I ran PW91 calculations in ABINIT for 15 crystals that contain silicon, and the table collects the resulting minimum direct gaps. The geometries were relaxed beforehand, using PBE. Unlike the other values, the mean atomic mass comes straight from the chemical formula.

| crystal | minimum direct gap (eV) | mean atomic mass (u) |
|---|---|---|
| SiO2 (P3_221) | 5.98 | 20 |
| SiO2 (Cc) | 5.63 | 20 |
| SiCO4 (C2) | 4.75 | 17 |
| SiC (zinc blende) | 4.56 | 20 |
| SiC (wurtzite) | 3.97 | 20 |
| TiSiO4 (Pmma) | 3.35 | 23 |
| SiC (P6_3mc) | 3.16 | 20 |
| SiC (P3m1) | 2.90 | 20 |
| Hf3Si3N8 (R3) | 2.80 | 52 |
| Si7SnC8 (P3m1) | 2.30 | 26 |
| SnSiO4 (P-42_1m) | 1.72 | 35 |
| TiSiO4 (P-42_1m) | 1.64 | 23 |
| Si7PbC8 (P3m1) | 0.80 | 31 |
| Si5Ge3 (P-43m) | 0.53 | 45 |
| Si4Ge (Imma) | 0.51 | 37 |

- If I sort the table by minimum direct gap, SiO2 (P3_221) comes out on top at 5.98 eV and Si4Ge at the bottom at 0.51 eV.
- As a rule of thumb, the mean atomic mass and the minimum direct gap pull in opposite directions here: where the mean atomic mass is higher, the minimum direct gap tends to be smaller.
- The rule does not hold for Hf3Si3N8 compared with Si7PbC8. Its mean atomic mass is higher (52 u versus 31 u), but its minimum direct gap is larger (2.80 eV versus 0.80 eV).
- Likewise, SiO2 (P3_221) has a higher mean atomic mass than SiCO4 (20 u and 17 u), while the minimum direct gap of SiO2 (P3_221), 5.98 eV, is larger than the 4.75 eV of SiCO4.